**Point defects in crystals that contain nitrogen with their calculated distance to the site's neighbours and change in volume per atom**

The table lists the distance to the site's neighbours and change in volume per atom of 15 point defects in crystals that contain nitrogen. All values were calculated with PET-OMat-S in UPET 0.3.1.

\begin{tabular}{lrrrr}
\hline
crystal & crystal structure & defect & mean distance to neighbours (Å) & change in volume (\%) \\
\hline
ScGaN2 & R-3m & 12.5\% Si & 2.54 & 15.6 \\
ScAlInN3 & Cc & Zn-doped, cell of 36 atoms & 2.05 & 1.2 \\
ZrHf5N6 & P-6m2 & 5.56\% B & 2.31 & 1.0 \\
ZrHfN & Pmn2\_1 & 12.5\% C & 2.28 & 0.7 \\
NbMoCN & P6\_3mc & B-doped, cell of 32 atoms & 2.25 & 0.6 \\
Ta3Cr3W2N4 & P4mm & 12.5\% C & 2.19 & 0.3 \\
Zr2HfN3 & P-3m1 & O-doped, cell of 24 atoms & 2.36 & 0.2 \\
TaNb2N3 & R32 & C-doped, −1\% biaxial strain in the (0001) plane, cell of 24 atoms & 2.22 & 0.1 \\
ZrTiN2 & P4/mmm & 25\% Hf & 2.20 & -0.5 \\
PtN2 & Pa-3 & Al-doped, cell of 48 atoms & 2.05 & -0.6 \\
HfN & rock salt & 12.5\% Mn & 2.30 & -0.7 \\
Ti5SiN8 & I-4 & Al-doped, cell of 28 atoms & 1.88 & -1.0 \\
GaAl3N4 & P3m1 & Si-doped, cell of 32 atoms & 1.79 & -1.8 \\
B6PN5 & P31m & 16.7\% C & 1.63 & -1.8 \\
Al2PN & R3m & 25\% Si & 1.79 & -2.7 \\
\hline
\end{tabular}

As a rule here, the change in volume per atom is larger in crystals whose distance to the site's neighbours is larger. Compare HfN with 12.5% Mn with Zn-doped ScAlInN3. With 2.30 Å against 2.05 Å, HfN with 12.5% Mn has the larger distance to the site's neighbours. Its change in volume per atom, however, is smaller, at −0.7 % against 1.2 %. The distance to the site's neighbours ranges from 1.63 Å for B6PN5 with 16.7% C to 2.54 Å for ScGaN2 with 12.5% Si.